We report the calculated minimum direct gap, ionisation energy, mean nearest-neighbour distance and surface energy of 7 films that contain cadmium. All values come from AM05 runs in SIESTA 5.4.2.

| crystal | crystal structure | film | minimum direct gap (eV) | ionisation energy (eV) | mean nearest-neighbour distance (Å) | surface energy (J/m²) |
|---|---|---|---|---|---|---|
| CdHgTeSe(11-20) | R3m | 6.7 Å | 1.238 | 5.16 | 2.6690 | 0.3 |
| MgCd2HgSe4(010) | Cm | 6.4 Å | 1.700 | 5.67 | 2.6057 | 0.3 |
| Cd3TeSeS(010) | Cm | 6.5 Å | 1.749 | 5.54 | 2.5802 | 0.3 |
| HgCdTe2(11-20) | P3m1 | 4.6 Å | 2.277 | 5.33 | 2.7596 | 0.2 |
| Cd2SeS(100) | Pmn2_1 | 4.3 Å | 2.293 | 5.77 | 2.4979 | 0.3 |
| Zn3Cd2S5(11-20) | R3m | 7.8 Å | 2.436 | 6.19 | 2.3415 | 0.4 |
| ZnCd2SeS2(11-20) | P3m1 | 4.1 Å | 2.497 | 5.84 | 2.3928 | 0.3 |

With 2.7596 Å, HgCdTe2(11-20) shows the largest mean nearest-neighbour distance. Zn3Cd2S5(11-20) shows the smallest, with 2.3415 Å. In most cases, the ionisation energy is lower where the mean nearest-neighbour distance is larger. MgCd2HgSe4(010) departs from this trend: its mean nearest-neighbour distance of 2.6057 Å exceeds the 2.5802 Å of Cd3TeSeS(010), yet its ionisation energy of 5.67 eV is higher than the 5.54 eV of Cd3TeSeS(010).